**Maximum atomic spin moment and maximum gap near the Fermi level of point defects in crystals that contain hydrogen**

Here we have 10 point defects in crystals that contain hydrogen, and the table gives their maximum atomic spin moment and maximum gap near the Fermi level as we calculate them with HSE06 in VASP. The geometry comes from another method: we relax each crystal structure with PBE before computing anything else.

| crystal | crystal structure | defect | max. spin moment of an atom (μB) | max. gap near the Fermi level (eV) |
|---|---|---|---|---|
| Sr2H3I | P-3m1 | H vacancy (12-fold site), cell of 23 atoms | 0.026 | 2.1 |
| LiMgH3 | R3c | Li-on-Mg antisite, cell of 70 atoms | 0.051 | 4.6 |
| RbKH2 | R-3m | Rb vacancy, cell of 27 atoms | 0.051 | 3.9 |
| SrGaSnH | P3m1 | Bi-doped, cell of 36 atoms | 0.070 | 0.2 |
| LiH2N | I-4 | Li vacancy (4-fold site), cell of 31 atoms | 0.196 | 3.8 |
| NaTeH6O6F | R3 | H interstitial, cell of 31 atoms | 0.198 | 2.2 |
| RbNaHI | P4mm | 25% Te | 0.451 | 3.4 |
| ScHO2 | Pnma | Sc vacancy, cell of 31 atoms | 0.602 | 2.8 |
| SrMg2FeH8 | P-3m1 | H vacancy (next to 1 Fe), cell of 35 atoms | 0.650 | 2.3 |
| GdH3O3 | P6_3/m | O vacancy, cell of 27 atoms | 6.854 | 4.9 |

The maximum gap near the Fermi level runs from 0.2 eV for Bi-doped SrGaSnH up to 4.9 eV for the O vacancy in GdH3O3. If we plot maximum atomic spin moment against maximum gap near the Fermi level for these crystals, we get no clear pattern. Among these crystals, 3 contain strontium. Their maximum gap near the Fermi level averages 1.5 eV, compared with 3.7 eV for the others.